Electron affinity, ionisation energy and band gap of films with (11-20) faces

Listed here are 12 films with (11-20) faces together with their electron affinity, ionisation energy and band gap. The values were computed with PBEsol in GPAW. Structural relaxation had been carried out earlier with r2SCAN, not with the method of these calculations.

| crystal | crystal structure | film | electron affinity (eV) | ionisation energy (eV) | band gap (eV) |
|---|---|---|---|---|---|
| NaYS2(11-20) | R-3m | 3.9 Å | 2.617 | 5.67 | 3.054 |
| Cd2TeSe(11-20) | P3m1 | 4.4 Å | 3.331 | 5.71 | 2.383 |
| NaInSe2(11-20) | R-3m | 4.0 Å | 3.369 | 5.61 | 2.243 |
| MgZnO2(11-20) | P3m1 | 6.5 Å | 3.593 | 5.79 | 2.198 |
| KBiS2(11-20) | R-3m | 8.3 Å | 2.425 | 4.42 | 1.997 |
| AlSb(11-20) | wurtzite | 4.4 Å | 3.854 | 5.37 | 1.517 |
| HgPbS2(11-20) | R3m | 6.1 Å | 4.046 | 5.36 | 1.309 |
| GaInAs2(11-20) | P3m1 | 6.2 Å | 4.318 | 5.21 | 0.888 |
| YTlS2(11-20) | R-3m | 5.9 Å | 3.369 | 4.25 | 0.886 |
| GeSnTeSe(11-20) | R3m | 8.4 Å | 3.921 | 4.72 | 0.798 |
| In2SbAs(11-20) | R3m | 8.9 Å | 3.876 | 4.66 | 0.786 |
| HfSiC2(11-20) | R3m | 9.8 Å | 3.023 | 3.79 | 0.769 |

The data show that a higher ionisation energy is usually found alongside a larger band gap. An exception is found in KBiS2(11-20) and GaInAs2(11-20): the band gap of KBiS2(11-20) is larger (1.997 eV against 0.888 eV), but its ionisation energy of 4.42 eV is lower than the 5.21 eV of GaInAs2(11-20).